**Results for tungsten-doped crystals: change in volume per atom and distance to the site's neighbours**

Calculations with EAM, run in LAMMPS, provide the change in volume per atom and distance to the site's neighbours of the 13 tungsten-doped crystals below.

| crystal | crystal structure | defect | change in volume (%) | mean distance to neighbours (Å) |
|---|---|---|---|---|
| PtMo3 | Pm-3n | W-doped, cell of 32 atoms | 0.158 | 2.932 |
| Ag | fcc | W-doped, cell of 27 atoms | 0.250 | 2.878 |
| Au | fcc | W-doped, cell of 27 atoms | 0.392 | 2.877 |
| Ta | bcc | W-doped, cell of 32 atoms | -0.451 | 2.864 |
| TaMo | Cmmm | W-doped, cell of 32 atoms | -0.329 | 2.787 |
| Re | hcp | W-doped, cell of 36 atoms | 0.252 | 2.769 |
| Mo | bcc | W-doped, cell of 32 atoms | 0.090 | 2.733 |
| TaCo3 | Cu3Au type | W-doped, cell of 32 atoms | -0.106 | 2.591 |
| Cu | fcc | W-doped, cell of 27 atoms | 1.041 | 2.587 |
| Co | fcc | W-doped, cell of 27 atoms | 1.788 | 2.552 |
| FeNi3 | Cu3Au type | W-doped, cell of 32 atoms | 1.050 | 2.549 |
| Ni | fcc | W-doped, cell of 27 atoms | 1.344 | 2.529 |
| TaCo2 | cubic Laves | W-doped, cell of 24 atoms | 2.819 | 2.493 |

W-doped PtMo3 shows the largest distance to the site's neighbours in the table, at 2.932 Å, while W-doped TaCo2 shows the smallest distance to the site's neighbours, at 2.493 Å. The distance to the site's neighbours and the change in volume per atom mostly run in opposite directions: a larger distance to the site's neighbours usually comes with a smaller change in volume per atom.

W-doped Au runs against this trend. Its distance to the site's neighbours is larger than that of W-doped TaCo3 (2.877 Å against 2.591 Å), yet its change in volume per atom is larger (0.392 % against -0.106 %). Averaged over the 3 crystals that contain cobalt, the distance to the site's neighbours is 2.545 Å. The remaining crystals average 2.751 Å.